## Band gaps for crystals of space group P4mm that contain oxygen

This table gives the band gaps of 12 crystals of space group P4mm that contain oxygen. The values come from HSE06 calculations run in VASP. The structures used here come from an earlier relaxation with PBE. The column with the mean atomic mass comes from the formula alone.

```
crystal     mean atomic mass (u)  band gap (eV)
SrTiO3                      36.7            3.2
SrZrO3                      45.4            4.9
SrYCuAgO5                   47.5            0.0
Sr2HfTiO6                   49.8            3.3
Sr2TiPbO6                   52.6            1.9
ScBiO3                      60.4            2.3
PbTiO3                      60.6            3.2
TiZnBi2O6                   62.7            2.7
BaCaHf2O6                   63.0            5.0
ZrTi2Pb3O9                  63.5            3.1
TiPbSO2                     63.8            1.9
ZrHfPb2O6                   78.0            3.2
```

Knowing the band gap of a crystal here gives no clear hint about its mean atomic mass.

Whether all of these crystals can be produced is not settled by these calculations. Some are known only as computed structures.